# Exercise: net spin moment per atom and mean nearest-neighbour distance for a set of films that contain copper

In the table, 8 films that contain copper appear with their net spin moment per atom and mean nearest-neighbour distance. Each value was calculated with PBE in SIESTA 5.4.2.

```
crystal         crystal structure                     film  net moment per atom (μB)  mean nearest-neighbour distance (Å)
AlFeCu6(111)                    –   8 Å, Fe at the surface                     0.398                                 2.57
Ni2Cu3(111)                     –  10 Å, Ni at the surface                     0.157                                 2.51
CoCu2(001)                 I4/mmm                   11.0 Å                     0.561                                 2.49
Fe3Ni5Cu2(110)                  –   9 Å, Cu at the surface                     1.171                                 2.47
CoNi2CuPt(001)                  –  12 Å, Pt at the surface                     0.582                                 2.45
CoNi2CuRu(001)                  –  12 Å, Ru at the surface                     0.583                                 2.45
Co3Cu2(111)                     –  10 Å, Cu at the surface                     0.961                                 2.44
Co2Ni2Cu(001)                   –  12 Å, Co at the surface                     0.947                                 2.43
```

Crystals with a larger mean nearest-neighbour distance mostly had a smaller net spin moment per atom, though the tendency was not strict. For Fe3Ni5Cu2(110) compared with Co2Ni2Cu(001), the tendency was reversed. The mean nearest-neighbour distance was 2.47 Å against 2.43 Å, while the net spin moment per atom was 1.171 μB against 0.947 μB, so Fe3Ni5Cu2(110) had the larger mean nearest-neighbour distance and still the larger net spin moment per atom. Reading down the column, we found the largest net spin moment per atom for Fe3Ni5Cu2(110) (1.171 μB) and the smallest net spin moment per atom for Ni2Cu3(111) (0.157 μB).